Values of substitution energy and distance to the site's neighbours in point defects in crystals that contain aluminium

Below are 10 point defects in crystals that contain aluminium with their substitution energy and distance to the site's neighbours, each calculated with rVV10 using the unnamed plane-wave code.

```json
[
  {"crystal": "AlGe2SbTe5", "crystal structure": "P3m1", "defect": "Cd-doped, cell of 36 atoms", "substitution energy (eV)": 0.36, "mean distance to neighbours (Å)": 3.06},
  {"crystal": "Al2GaTe3", "crystal structure": "C2/m", "defect": "Cd-doped, cell of 36 atoms", "substitution energy (eV)": 0.74, "mean distance to neighbours (Å)": 2.85},
  {"crystal": "Al4Se3S", "crystal structure": "P3m1", "defect": "Sn-doped, cell of 32 atoms", "substitution energy (eV)": 1.77, "mean distance to neighbours (Å)": 2.69},
  {"crystal": "AlGa7Se5S3", "crystal structure": "P3m1", "defect": "In-doped, cell of 48 atoms", "substitution energy (eV)": 0.22, "mean distance to neighbours (Å)": 2.59},
  {"crystal": "Al2SbP", "crystal structure": "P-4m2", "defect": "Ge-doped, cell of 32 atoms", "substitution energy (eV)": 0.68, "mean distance to neighbours (Å)": 2.47},
  {"crystal": "Al3Ga5Se4S4", "crystal structure": "P3m1", "defect": "P-doped, cell of 48 atoms", "substitution energy (eV)": 1.79, "mean distance to neighbours (Å)": 2.34},
  {"crystal": "AlBP2", "crystal structure": "C2/m", "defect": "Ge-doped, cell of 48 atoms", "substitution energy (eV)": 0.86, "mean distance to neighbours (Å)": 2.28},
  {"crystal": "LiAlO2", "crystal structure": "P4_12_12", "defect": "Zn-doped, cell of 32 atoms", "substitution energy (eV)": 4.07, "mean distance to neighbours (Å)": 2.14},
  {"crystal": "AlB5N6", "crystal structure": "Cm", "defect": "Se-doped, cell of 36 atoms", "substitution energy (eV)": 4.85, "mean distance to neighbours (Å)": 2.00},
  {"crystal": "AlB6N7", "crystal structure": "R3", "defect": "C-doped, cell of 56 atoms", "substitution energy (eV)": 4.14, "mean distance to neighbours (Å)": 1.49}
]
```

The table shows a tendency for the distance to the site's neighbours to be smaller when the substitution energy is higher. One exception involves Cd-doped Al2GaTe3 and In-doped AlGa7Se5S3. The substitution energy of Cd-doped Al2GaTe3 (0.74 eV) exceeds that of In-doped AlGa7Se5S3 (0.22 eV), while its distance to the site's neighbours (2.85 Å) is larger than that of In-doped AlGa7Se5S3 (2.59 Å). The 3 crystals that contain boron have a mean distance to the site's neighbours of 1.92 Å, the others a mean of 2.59 Å.

Each defect is neutral, and its energy counts atoms as exchanged with the pure elements.